The table below lists the volume per atom and formation energy of 10 crystals that contain gold, all calculated with PBEsol in Quantum ESPRESSO.

```
crystal            volume per atom (Å³)  formation energy (eV/atom)
Ga2CuAuO4 (P-6m2)                 11.44                     -1.3034
Mg2AuAs (Heusler)                 18.31                     -0.4366
Rb2KAu3Sb2 (R-3m)                 31.28                     -0.3900
GaAuTeSe (R3m)                    27.14                     -0.1656
Au2P3 (C2/m)                      18.54                     -0.1248
Ag7AuSn (Imm2)                    17.29                     -0.0371
Ag3Au (R-3m)                      16.72                     -0.0238
Ag9Au5 (P3m1)                     16.77                     -0.0235
AgAu2Sb (Amm2)                    18.94                      0.0186
Cd2CuAuSi2 (F222)                 17.08                      0.1574
```

Of the crystals listed, Rb2KAu3Sb2 has the largest volume per atom (31.28 Å³), while the smallest volume per atom belongs to Ga2CuAuO4 (11.44 Å³). Within this set, the formation energy of a crystal gives little indication of its volume per atom.

Calculations of this kind do not show whether all of these crystals can actually be made, and some of them exist only on paper.